## Films with (100) faces: computed surface energy and work function

The table lists the surface energy and work function of 11 films with (100) faces, which we calculate with PBE in the unnamed code.

```
crystal,crystal structure,film,surface energy (J/m²),work function (eV)
YScPb(100),I4/mmm,9.0 Å,1.14,3.476
ZrHfSi2(100),P2_1/m,5.3 Å,1.76,3.725
Ti2Mo2CN(100),I-4m2,8.5 Å,1.90,3.871
AlCu(100),C2/m,6.0 Å,1.38,4.227
Mn2SiGe(100),P2_1,13.8 Å,1.48,4.296
Al5GaAs6(100),C2/m,13.4 Å,0.52,4.707
Co2NiSi6(100),I4/mmm,3.8 Å,1.51,4.709
TaNi3(100),Pmmn,6.4 Å,2.20,4.769
Al2GaPtRu2(100),Cmmm,8.5 Å,1.93,4.807
PdPt5Si3(100),C2,12.3 Å,1.33,5.161
WO2(100),rutile,10.0 Å,1.49,5.886
```

In this table the work function and the surface energy show no clear relation.